This report covers 8 films with (11-20) faces. Their band gap and surface energy were obtained from PBEsol calculations carried out in GPAW and are given in the following table.

| crystal | crystal structure | film | band gap (eV) | surface energy (J/m²) |
|---|---|---|---|---|
| TaNbC2(11-20) | R-3m | 4.7 Å | 0.000 | 3.6 |
| VSiC2(11-20) | R3m | 7.7 Å | 0.000 | 2.3 |
| WMoN2(11-20) | P-6m2 | 7.1 Å | 0.000 | 2.3 |
| WSiC2(11-20) | R3m | 4.6 Å | 0.000 | 2.2 |
| PdSb(11-20) | NiAs type | 8.2 Å | 0.000 | 0.9 |
| SiGe2Pb(11-20) | P3m1 | 4.2 Å | 0.368 | 0.7 |
| SnPbSe2(11-20) | R-3m | 6.4 Å | 0.000 | 0.6 |
| KNaI2(11-20) | R-3m | 7.1 Å | 3.236 | 0.2 |

- Among all entries, the surface energy is highest for TaNbC2(11-20), with 3.6 J/m², and lowest for KNaI2(11-20), with 0.2 J/m².
- Where the surface energy is higher, the band gap is usually smaller.
- SiGe2Pb(11-20) and SnPbSe2(11-20) form an exception: the higher surface energy belongs to SiGe2Pb(11-20) (0.7 J/m², compared with 0.6 J/m²), whereas its band gap (0.368 eV) is larger than that of SnPbSe2(11-20) (0.000 eV).